Point defects in crystals that contain nitrogen: calculated gap between filled and empty levels and maximum atomic spin moment

Calculated values of the gap between filled and empty levels and maximum atomic spin moment are reported for 19 point defects in crystals that contain nitrogen. VASP was used throughout, with r2SCAN+rVV10 as the method. The structures used here were obtained from a preceding relaxation with PBE.

| crystal | crystal structure | defect | gap between filled and empty levels (eV) | max. spin moment of an atom (μB) |
|---|---|---|---|---|
| Hf3Ge3N8 | R3 | C-doped, cell of 28 atoms | 1.40 | 0.44 |
| MgSiN2 | Pna2_1 | N vacancy (site 1 of 2), cell of 31 atoms | 1.00 | 0.15 |
| Ge3N4 | P31c | C-doped, cell of 28 atoms | 0.96 | 0.42 |
| AlGaB4N6 | P3m1 | 6.25% Si | 0.68 | 0.09 |
| Si5GeN8 | Pm | Bi-doped, cell of 42 atoms | 0.55 | 0.20 |
| Sr2NCl | R-3m | In-doped, cell of 28 atoms | 0.49 | 0.22 |
| AlN | wurtzite | Pb-doped, −1.5% biaxial strain in the (0001) plane, cell of 36 atoms | 0.41 | 0.22 |
| GaAlN2 | P3m1 | Ga vacancy, cell of 35 atoms | 0.37 | 0.48 |
| Si2GeN4 | Cc | Bi-doped, cell of 28 atoms | 0.32 | 0.19 |
| AlIn3N4 | Pm | In vacancy (site 2 of 3), cell of 31 atoms | 0.31 | 0.52 |
| TaNO | P2_1/c | Mo-doped, cell of 24 atoms | 0.25 | 0.78 |
| GaAl3N4 | Pmc2_1 | H interstitial, cell of 33 atoms | 0.12 | 0.29 |
| SiGe5N8 | I-4 | 10% Ga | 0.00 | 0.08 |
| CdSiN2 | R3m | Ag-doped, cell of 28 atoms | 0.00 | 0.18 |
| Si3N4 | P31c | S-doped, cell of 28 atoms | 0.00 | 0.07 |
| YScInN3 | P-3m1 | 5.56% C | 0.00 | 0.24 |
| ScInN2 | R-3m | In vacancy, +2% biaxial strain in the (0001) plane, cell of 27 atoms | 0.00 | 0.26 |
| ZnGeN2 | P3m1 | C-doped, cell of 36 atoms | 0.00 | 0.21 |
| MgSnN2 | P3m1 | Mg vacancy, −2% biaxial strain in the (0001) plane, cell of 35 atoms | 0.00 | 0.43 |

Within this set, the maximum atomic spin moment and the gap between filled and empty levels appear to be unrelated.